For 10 crystals that contain cadmium, we calculated the density, density of states near the Fermi level and band gap with PBEsol, running VASP. Here is what came out.

| crystal | structure | density (g/cm³) | DOS within 0.2 eV of the Fermi level (states/eV per atom) | band gap (eV) |
|---|---|---|---|---|
| La6InCdC2 | P4/mmm | 6.549 | 1.0 | 0.00 |
| TiCd | R-3m | 7.337 | 0.8 | 0.00 |
| Cd2Co3O5 | I-4m2 | 6.266 | 0.6 | 0.00 |
| ScTaCdAs | Pmmn | 8.573 | 0.6 | 0.00 |
| LiCd2Ge | F-43m | 6.639 | 0.4 | 0.00 |
| Li2CdSnPb2 | R3m | 7.767 | 0.3 | 0.00 |
| InCdCuO3 | P3m1 | 7.706 | 0.3 | 0.00 |
| Mg2CdCu | Heusler | 5.284 | 0.3 | 0.00 |
| Li2InCd | F-43m | 5.420 | 0.3 | 0.00 |
| Cd2C | antifluorite | 8.088 | 0.1 | 0.00 |

Knowing the density of states near the Fermi level of a crystal in this table tells us little about its density. The density is highest for ScTaCdAs and lowest for Mg2CdCu, with values of 8.573 g/cm³ and 5.284 g/cm³. Band gaps from PBEsol usually fall short of the measured values.